# A table of degree of spin polarisation near the Fermi level, maximum atomic spin moment and density of states near the Fermi level for crystals of three elements

Here are the degree of spin polarisation near the Fermi level, maximum atomic spin moment and density of states near the Fermi level I calculated for 7 crystals of three elements, using BLYP as implemented in SIESTA 5.4.2. The geometries come from an earlier relaxation with PBE, not from these calculations.

```
crystal            degree of spin polarisation (%)  max. spin moment of an atom (μB)  DOS within 0.2 eV of the Fermi level (states/eV per atom)
Zr3Hf4Mn (Pmm2)                               6.92                              3.29                                                        1.0
FeCo2Ni (I4/mmm)                             68.96                              2.57                                                        1.0
Co5NiPd (Cm)                                 74.24                              1.73                                                        1.1
Co2NiAg (I4/mmm)                             77.30                              1.70                                                        1.3
CoNi2Pd (F-43m)                              78.20                              1.96                                                        1.4
CrGeTe2 (Pnnm)                               99.09                              3.82                                                        0.2
CrCo2Si (Heusler)                            99.35                              2.02                                                        0.5
```

The density of states near the Fermi level tends to move opposite to the maximum atomic spin moment, in the sense that crystals whose maximum atomic spin moment is larger mostly have a lower density of states near the Fermi level. An example that does not follow the pattern is Zr3Hf4Mn, whose maximum atomic spin moment of 3.29 μB exceeds the 2.02 μB of CrCo2Si, while the density of states near the Fermi level of Zr3Hf4Mn (1.0 states/eV per atom) is higher than that of CrCo2Si (0.5 states/eV per atom). Of all the crystals in the table, CoNi2Pd has the highest density of states near the Fermi level, at 1.4 states/eV per atom, while CrGeTe2 has the lowest, at 0.2 states/eV per atom.